A table of effective hole mass, effective electron mass and band gap for crystals of four elements

For 9 crystals of four elements we list here the effective hole mass, effective electron mass and band gap, which were obtained from calculations with revPBE, carried out in PySCF. Before these calculations were made, the structures had been relaxed with a different method, PBE.

| crystal | structure | hole mass (mₑ) | electron mass (mₑ) | band gap (eV) |
|---|---|---|---|---|
| Ca4SeCI2 | C2/m | 2.023 | 0.50 | 1.036 |
| Na6IBrO2 | P4/mmm | 1.484 | 0.31 | 2.042 |
| ScAl2InN4 | P3m1 | 0.741 | 0.29 | 1.707 |
| YAl2InN4 | P3m1 | 0.678 | 0.22 | 1.489 |
| YScGaN3 | P3m1 | 0.611 | 0.38 | 0.892 |
| TaAu3Se3S | R3m | 0.481 | 0.19 | 0.418 |
| Al2GaInP4 | P-4m2 | 0.267 | 0.20 | 1.674 |
| Cd6TeSe2S3 | P31m | 0.239 | 0.09 | 0.608 |
| Cd6Te2SeS3 | P31m | 0.203 | 0.08 | 0.388 |

The effective hole mass broadly follows the band gap, so that crystals whose band gap is larger tend to have an effective hole mass that is larger too. Compare ScAl2InN4 and Ca4SeCI2. Although the band gap of ScAl2InN4 is larger (1.707 eV against 1.036 eV), its effective hole mass (0.741 mₑ) is smaller than the 2.023 mₑ of Ca4SeCI2. The band gaps range from 0.388 eV for Cd6Te2SeS3 up to 2.042 eV for Na6IBrO2. The 3 crystals that contain sulfur have a mean band gap of 0.471 eV, whereas the others average 1.473 eV.